Elastic constant C44, Young's modulus and formation energy for a set of crystals that contain silicon

The following table collects the calculated elastic constant C44, Young's modulus and formation energy of 6 crystals that contain silicon. The calculations were carried out in Quantum ESPRESSO 7.5 at the PBEsol level.

```
crystal      structure  C44 (GPa)  Young's modulus (GPa)  formation energy (eV/atom)
Zr2TaSi2        P4/mbm        135                    281                      −0.907
BaSrSi    half-Heusler          9                     32                      −0.316
MgSiN2           I-42d        168                    244                      −1.281
CoSi             P2_13        130                    325                      −0.703
NbRhSi    half-Heusler        100                    215                      −0.675
SiSn              R-3m         23                     54                       0.223
```

With respect to the formation energy, the extremes are SiSn at 0.223 eV/atom and MgSiN2 at −1.281 eV/atom. The formation energy and the elastic constant C44 tend to move in opposite directions across the table. A counterexample is provided by SiSn and BaSrSi. The formation energy is 0.223 eV/atom for SiSn and −0.316 eV/atom for BaSrSi, so that of SiSn is higher. The elastic constant C44 is 23 GPa for SiSn and 9 GPa for BaSrSi, so that of SiSn is higher.